### Formation energy and mean nearest-neighbour distance for a set of crystals that contain zinc

Calculations with PBE+D4 in VASP 6.6.1 have given us the formation energy and mean nearest-neighbour distance of 10 crystals that contain zinc, which are set out in the table below.

\begin{tabular}{lrrr}
\hline
crystal & structure & formation energy (eV/atom) & mean nearest-neighbour distance (Å) \\
\hline
LiZn & Fd-3m & -0.186 & 2.6388 \\
Li2ZnAl & Pmma & -0.201 & 2.6309 \\
Li2ZnAl & F-43m & -0.205 & 2.6594 \\
ZnSe & P4/nmm & -0.507 & 2.5198 \\
Ba2ZnN2 & I4/mmm & -0.570 & 2.1452 \\
ZnCdSe2 & R3m & -0.589 & 2.5041 \\
ZnCdSe2 & P-4m2 & -0.601 & 2.5133 \\
ZnSe & wurtzite & -0.670 & 2.4524 \\
ZnSe & zinc blende & -0.675 & 2.4522 \\
ZnO & wurtzite & -1.505 & 1.9872 \\
\hline
\end{tabular}

The highest formation energy in the table belongs to LiZn (-0.186 eV/atom), and the lowest to ZnO (-1.505 eV/atom). There is a general tendency for the formation energy to be higher where the mean nearest-neighbour distance is larger, even if not every crystal follows it. This tendency does not hold everywhere. ZnCdSe2 (P-4m2) has a larger mean nearest-neighbour distance than Ba2ZnN2 (2.5133 Å against 2.1452 Å), yet its formation energy of -0.601 eV/atom is lower than the -0.570 eV/atom of Ba2ZnN2. If we group together the 3 crystals that contain lithium, their mean formation energy comes to -0.197 eV/atom, while the other crystals average -0.731 eV/atom.